**Volume per atom and density for a set of crystals of the CdI2 type**

This section reports volume per atom and density of 10 crystals of the CdI2 type, computed with r2SCAN in the unnamed plane-wave code. The column of mean atomic mass is included for reference and is determined by composition alone.

| crystal | volume per atom (Å³) | mean atomic mass (u) | density (g/cm³) |
|---|---|---|---|
| ZnCu2 | 12.14 | 64 | 8.8 |
| Ta2N | 13.35 | 125 | 15.6 |
| Ta2C | 13.81 | 125 | 15.0 |
| SnO2 | 13.97 | 50 | 6.0 |
| HfS2 | 23.56 | 81 | 5.7 |
| SnS2 | 24.40 | 61 | 4.1 |
| ZrSe2 | 26.81 | 83 | 5.1 |
| SnSe2 | 27.80 | 92 | 5.5 |
| MgI2 | 34.04 | 93 | 4.5 |
| CdI2 | 38.14 | 122 | 5.3 |

Of the crystals listed, Ta2N has the highest density, at 15.6 g/cm³, and SnS2 the lowest, at 4.1 g/cm³. A higher density mostly goes with a smaller volume per atom in this set.

The tendency does not hold for CdI2 compared with SnS2. With a higher density (5.3 g/cm³, against 4.1 g/cm³ for SnS2), CdI2 has a larger volume per atom, 38.14 Å³ against 24.40 Å³. Density is mean atomic mass over volume per atom. For CdI2 the volume per atom is larger than for SnS2, but the mean atomic mass is higher, 122 u against 61 u, and this makes CdI2 the denser crystal. Along the series SnO2 6.0 g/cm³, SnS2 4.1 g/cm³, SnSe2 5.5 g/cm³, the density rises at some steps and falls at others.